Below are 9 crystals of three elements. We calculated their density, minimum direct gap and volume per atom with PBE, using SIESTA 5.4.2.

```
crystal	structure	density (g/cm³)	minimum direct gap (eV)	volume per atom (Å³)
NaAsF6	R-3	3.09	4.5	14.231
NbCu3S4	P-43m	3.96	2.1	21.575
YHO2	Pmn2_1	4.33	5.0	11.689
Cd4Te3Se	I-42m	5.45	0.6	34.705
InCu7O4	C2/m	5.86	0.6	14.731
Cd3HgTe4	R3m	5.88	0.2	36.995
Ta3VO10	Pm	6.51	1.5	13.726
TaCu3Te4	P-43m	6.80	1.6	26.923
Lu2Zr2O7	Fd-3m	7.41	2.4	13.120
```

Of all crystals in the table, YHO2 has the largest minimum direct gap (5.0 eV). Cd3HgTe4 has the smallest minimum direct gap (0.2 eV). As a rule, a larger minimum direct gap comes with a smaller volume per atom. There may be exceptions. Compare NbCu3S4 (minimum direct gap 2.1 eV, volume per atom 21.575 Å³) with Ta3VO10 (minimum direct gap 1.5 eV, volume per atom 13.726 Å³). NbCu3S4 has the larger minimum direct gap, yet the larger volume per atom. Split the table into two groups. The 3 crystals that contain tellurium have a mean minimum direct gap of 0.8 eV. The rest have a mean of 2.7 eV.